Crystals of three elements: Fermi velocity, volume per atom and density

The following table contains calculated values of the Fermi velocity, volume per atom and density for 9 crystals of three elements. The calculations were carried out in GPAW with revPBE.

```
crystal     structure  mean Fermi velocity (×10⁵ m/s)  volume per atom (Å³)  density (g/cm³)
PdPtTe2         P-3m1                           5.511                  22.5             10.3
CoAuSe2           R3m                           3.444                  22.2              7.7
ZrZn2Al        P4/mmm                           5.970                  17.1              6.0
Ni2AuSn         F-43m                           5.575                  15.6             11.5
NiPtSi   half-Heusler                           6.349                  15.0             10.4
AlRu2Mo       Heusler                           2.319                  14.5              9.3
TiWC             P3m1                           2.180                  12.8             10.6
AlFe2Mo       Heusler                           1.757                  12.7              7.7
TiTaN2         P4/mmm                           8.396                  10.4             10.3
```

Of the crystals listed, TiTaN2 has the highest Fermi velocity, at 8.396 ×10⁵ m/s, and AlFe2Mo the lowest, at 1.757 ×10⁵ m/s. The values of the Fermi velocity and of the density show no evident relation to each other in this table.